### Table of density and volume per atom for crystals of two elements

For this report I calculated the density and volume per atom of 8 crystals of two elements with PBE, using GPAW, and the results are collected in the table. The mean atomic mass in the table is not a result of my calculations. It follows directly from the formula of each crystal.

```
crystal              density (g/cm³)  volume per atom (Å³)  mean atomic mass (u)
Rb2Se5 (P2_12_12_1)              3.7                  35.8                    81
Sb3Te4 (P6_3/m)                  6.0                  34.4                   125
Ge2Sn (I-4m2)                    5.2                  27.9                    88
Ge3Sn (Cm)                       5.2                  26.8                    84
FeSb2 (Pnnm)                     8.0                  20.6                   100
LiAl3 (P6_3/mmc)                 2.2                  16.4                    22
Co2Rh (CdI2 type)                9.9                  12.3                    74
SiC7 (Amm2)                      3.4                   6.9                    14
```

- At the top of the range for volume per atom is Rb2Se5 with 35.8 Å³, and at the bottom is SiC7 with 6.9 Å³.
- Crystals with a higher mean atomic mass mostly have a larger volume per atom as well, though this is a tendency and not a strict rule.
- I noticed at least one case that does not fit. With 100 u, the mean atomic mass of FeSb2 is higher than the 81 u of Rb2Se5, but the volume per atom of FeSb2 is smaller, at 20.6 Å³ against 35.8 Å³.